Computed density, volume per atom and minimum direct gap for crystals that contain nitrogen

For 16 crystals that contain nitrogen I computed the density, volume per atom and minimum direct gap with r2SCAN. The calculations were carried out in VASP, and the table summarizes the results. The mean atomic mass is given for reference and comes from the chemical formula, not from any calculation.

| crystal | structure | density (g/cm³) | mean atomic mass (u) | volume per atom (Å³) | minimum direct gap (eV) |
|---|---|---|---|---|---|
| ScGa2InN4 | P2/m | 6.86 | 44.4 | 10.74 | 1.373 |
| ScAl5N6 | P-4m2 | 3.31 | 22.0 | 11.04 | 3.230 |
| HfZnN2 | I4_1/amd | 10.00 | 68.0 | 11.28 | 2.246 |
| Y2Sc2GaN5 | R3m | 5.50 | 40.7 | 12.30 | 1.625 |
| Al3In5N8 | P1 | 5.93 | 47.9 | 13.42 | 1.230 |
| Y2In3N5 | Immm | 7.28 | 59.2 | 13.51 | 0.777 |
| CaHfN2 | P4/nmm | 6.54 | 61.6 | 15.66 | 2.232 |
| YSc2AlN4 | Cm | 4.67 | 32.7 | 11.63 | 1.730 |
| MnSiN2 | Pna2_1 | 4.30 | 27.8 | 10.71 | 2.713 |
| SrSi6N8 | Imm2 | 3.47 | 24.5 | 11.73 | 4.109 |
| ScInN2 | I-42d | 5.17 | 46.9 | 15.08 | 2.701 |
| Y2Al3BN6 | Cm | 4.08 | 29.5 | 11.99 | 2.732 |
| Y3AlN4 | R-3m | 5.56 | 43.7 | 13.05 | 1.619 |
| LiMgN | half-Heusler | 2.47 | 15.1 | 10.14 | 3.167 |
| HfZnN2 | P3m1 | 9.41 | 68.0 | 11.99 | 3.028 |
| AlBN2 | Pmn2_1 | 3.41 | 16.5 | 8.02 | 5.170 |

I observe a general tendency for the mean atomic mass to be higher in crystals whose density is higher, with some exceptions. I find a departure from this tendency in ScGa2InN4 and Al3In5N8. The density is 6.86 g/cm³ for ScGa2InN4 and 5.93 g/cm³ for Al3In5N8, so it is higher for ScGa2InN4, yet the mean atomic mass of ScGa2InN4, 44.4 u, is lower than the 47.9 u of Al3In5N8. The lower density of Al3In5N8 compared with ScGa2InN4, despite its heavier atoms, follows from its volume per atom: 13.42 Å³ for Al3In5N8 against 10.74 Å³ for ScGa2InN4.